**Table of outward shift of the neighbours, defect formation energy and gap between filled and empty levels for point defects in crystals that contain silicon**

Calculations with PBEsol in VASP gave outward shift of the neighbours, defect formation energy and gap between filled and empty levels for 15 point defects in crystals that contain silicon. The table collects the results.

```
crystal    crystal structure                                                      defect  mean outward shift of neighbours (Å)  defect formation energy (eV)  gap between filled and empty levels (eV)
SiC                      R3m                  Si vacancy (site 1 of 5), cell of 39 atoms                                  0.26                          6.67                                      0.48
Si5GeSn2                Cmm2                         Sn-on-Ge antisite, cell of 32 atoms                                  0.13                          0.32                                      0.10
SiGe2SnO8               Cmmm                         Sn-on-Ge antisite, cell of 24 atoms                                  0.10                          0.59                                      2.01
TiSiC2                  P3m1           Ti-on-Si antisite (site 4 of 4), cell of 48 atoms                                  0.10                          0.07                                      0.84
Hf2SiSnO8               Imm2                  Hf vacancy (site 2 of 2), cell of 23 atoms                                  0.09                         16.61                                      0.00
Si3Ge3N8                 P-6  Si-on-N antisite (next to 2 Ge and 1 Si), cell of 28 atoms                                  0.06                          5.69                                      0.00
Si4GeSnN8                 Pm                   N vacancy (site 7 of 8), cell of 27 atoms                                  0.03                          1.74                                      0.00
Si2PbC3               P6_3mc                  C vacancy (next to 4 Si), cell of 35 atoms                                  0.02                          3.35                                      0.00
Ge2SiN4                   Cc           Si-on-Ge antisite (site 2 of 2), cell of 28 atoms                                 -0.09                         -2.30                                      2.65
In2Si2O7                C2/m                                Si vacancy, cell of 32 atoms                                 -0.10                         15.54                                      0.06
SiGeSn2O8               Cmmm         O vacancy (next to 1 Ge and 2 Sn), cell of 23 atoms                                 -0.11                          3.94                                      1.54
Si7Ge                    R3m                  Si vacancy (site 3 of 7), cell of 31 atoms                                 -0.16                          2.46                                      0.00
ScInSi2O7                 C2                   O vacancy (site 4 of 4), cell of 32 atoms                                 -0.17                          5.33                                      2.52
Si3GeO8                  P-4         O vacancy (next to 1 Ge and 1 Si), cell of 23 atoms                                 -0.31                          3.85                                      4.96
Si3SnO8                   C2                   O vacancy (site 1 of 4), cell of 23 atoms                                 -0.32                          5.07                                      3.26
```

Of the crystals in the table, the Hf vacancy in Hf2SiSnO8 has the highest defect formation energy, at 16.61 eV. The lowest defect formation energy belongs to the Si-on-Ge antisite in Ge2SiN4, at -2.30 eV. Sorting the table by the defect formation energy does not bring the gaps between filled and empty levels into any clear order. Crystals that contain germanium number 8. Their defect formation energy averages 2.04 eV. The rest average 7.52 eV.

No charged defects are considered. The energies assume atoms are exchanged with the pure elements.